Density of states near the Fermi level and volume per atom in crystals of space group Cmm2, computed values

Calculated values only: density of states near the Fermi level and volume per atom of 13 crystals of space group Cmm2, obtained with VASP at the PBEsol level.

| crystal | DOS within 0.2 eV of the Fermi level (states/eV per atom) | volume per atom (Å³) |
|---|---|---|
| Ti2NbMoC4 | 0.78 | 10.7 |
| Hf2NbMoC4 | 0.70 | 11.7 |
| Ni5Ir3 | 1.62 | 11.9 |
| Cu5Ir3 | 0.70 | 12.6 |
| NiWMo2 | 0.78 | 14.2 |
| Pd5Pt3 | 1.95 | 14.7 |
| AlW | 0.50 | 15.4 |
| TaW2Mo | 0.39 | 16.0 |
| NbMo | 0.65 | 16.3 |
| TaW | 0.72 | 16.6 |
| NbAu3Te2S2 | 0.25 | 24.8 |
| Mg3Sb2As2P2 | 0.25 | 26.5 |
| AlGa3Bi2As2 | 0.05 | 27.0 |

- Sorting by volume per atom puts the crystals roughly, but not strictly, in order of falling density of states near the Fermi level.
- Compare Pd5Pt3 with Hf2NbMoC4. The volume per atom of Pd5Pt3 is 14.7 Å³, that of Hf2NbMoC4 11.7 Å³, and yet the density of states near the Fermi level of Pd5Pt3 (1.95 states/eV per atom) is higher than that of Hf2NbMoC4 (0.70 states/eV per atom).
- The volume per atom ranges from 10.7 Å³ for Ti2NbMoC4 to 27.0 Å³ for AlGa3Bi2As2.